Below, the distance to the site's neighbours and change in volume per atom of 16 point defects in crystals that contain silicon are shown. These values were obtained from revTPSS calculations in VASP.

```
crystal	crystal structure	defect	mean distance to neighbours (Å)	change in volume (%)
SiGe2Sn	P3m1	25% Bi	2.8105	2.293
Ti4Ni4Si3Ge	Pm	25% Sc	2.7572	3.174
SiGe6Sn5	P3m1	5.56% Sb	2.7951	1.554
SrSi2	P4_132	25% Ba	3.3369	2.085
Ti2Si3C5	R3m	25% In	2.1968	2.252
TiSiC2	P3m1	25% V, +2% biaxial strain in the (0001) plane	1.9521	-0.249
SiGe	zinc blende	12.5% As	2.4498	-0.266
Ti2TaSi3C6	P3m1	Bi-doped, cell of 36 atoms	2.3171	2.280
ZnCdSiO4	I2_12_12_1	P-doped, cell of 28 atoms	2.2278	3.959
W2Si3Ge	I4_1md	Ga-doped, cell of 24 atoms	2.6551	0.622
Pd2Si	antifluorite	Au-doped, cell of 24 atoms	2.5042	1.002
TaWMo2Si8	Pmmm	6.25% In	2.7172	2.797
SiGe3	P-6m2	In-doped, cell of 32 atoms	2.5470	1.385
Si4Ge3Sn	Pmm2	25% P, +4.5% biaxial strain in the (010) plane	2.4923	-1.102
Si2GeSn	P-4m2	As-doped, cell of 32 atoms	2.4535	-1.333
Hf2SiSnO8	I-4m2	In-doped, cell of 48 atoms	2.0198	2.412
```

For these crystals, the change in volume per atom cannot be told from the distance to the site's neighbours. No clear relation is found. At the top of the range in change in volume per atom stands P-doped ZnCdSiO4, with 3.959 %. At the bottom stands As-doped Si2GeSn, with -1.333 %.